We list below the maximum shift of a host atom and density of states near the Fermi level of 14 aluminium vacancies. None of these numbers is measured: all come from PBEsol calculations run in VASP 6.6.1.

```
crystal      crystal structure                                                                 defect  max. shift of a host atom (Å)  DOS within 0.4 eV of the Fermi level (states/eV per atom)
AlCo                      R-3m                                           Al vacancy, cell of 31 atoms                           0.14                                                       0.93
AlRu                 CsCl type                                           Al vacancy, cell of 31 atoms                           0.07                                                       0.85
MnAlGe                  P4/nmm                                           Al vacancy, cell of 23 atoms                           0.12                                                       0.47
Al5Co                     P2/m                  Al vacancy (next to 10 Al and 2 Co), cell of 35 atoms                           1.99                                                       0.44
Al6Ag                     C2/m                   Al vacancy (next to 3 Ag and 9 Al), cell of 27 atoms                           0.11                                                       0.42
Al4Ni                     I4/m                                           Al vacancy, cell of 29 atoms                           0.53                                                       0.42
AlInPt                   I-4m2  Al vacancy, +3.6% biaxial strain in the (001) plane, cell of 23 atoms                           0.15                                                       0.41
Al3NiPtIr                 P4mm             Al vacancy (next to 6 Al, 4 Ir and 4 Ni), cell of 23 atoms                           0.10                                                       0.39
Al3Ag                     Cmmm                  Al vacancy (next to 2 Ag and 10 Al), cell of 31 atoms                           0.05                                                       0.37
Al3Ni2                   P-3m1                             Al vacancy (6-fold site), cell of 29 atoms                           0.06                                                       0.34
TaNbAl12Mo2               Pmmm                             Al vacancy (site 3 of 6), cell of 31 atoms                           0.15                                                       0.30
Al10WMo                   P312                             Al vacancy (site 5 of 5), cell of 35 atoms                           0.13                                                       0.29
AlCu                      C2/m                   Al vacancy (next to 6 Al and 6 Cu), cell of 29 atoms                           0.16                                                       0.24
Al8Si3C3                  C2/m                             Al vacancy (site 1 of 4), cell of 27 atoms                           0.34                                                       0.22
```

The maximum shift of a host atom ranges from 0.05 Å for the Al vacancy in Al3Ag up to 1.99 Å for the Al vacancy in Al5Co. In this table, the maximum shift of a host atom and the density of states near the Fermi level show no clear relation to each other.